**Computed minimum direct gap and electron affinity across films that contain oxygen**

Below are the calculated minimum direct gap and electron affinity of 9 films that contain oxygen. All values were obtained with PBE in Quantum ESPRESSO. Prior to these calculations, the structures were relaxed with PBEsol.

```
crystal       crystal structure    film  minimum direct gap (eV)  electron affinity (eV)
BaO(110)              rock salt   7.8 Å                    1.767                     1.1
ZrO2(100)              P4_2/nmc   9.0 Å                    3.135                     2.0
Ta2ZnO6(001)                 C2  11.7 Å                    3.928                     2.1
HfO2(100)              P4_2/nmc   3.6 Å                    3.952                     2.1
Sc2O3(0001)               P-3m1   5.6 Å                    3.976                     3.1
CO2(0001)                P3_221   6.1 Å                    5.281                     4.1
Nb2O5(010)                 Pmmn  12.9 Å                    2.286                     4.5
SiO2(0001)               P3_221   5.4 Å                    3.589                     4.8
TaNO(001)                P2_1/c   5.1 Å                    1.996                     4.9
```

In these data, the minimum direct gap gives no clear indication of the electron affinity. TaNO(001) shows the largest electron affinity, 4.9 eV, while BaO(110) shows the smallest electron affinity, 1.1 eV.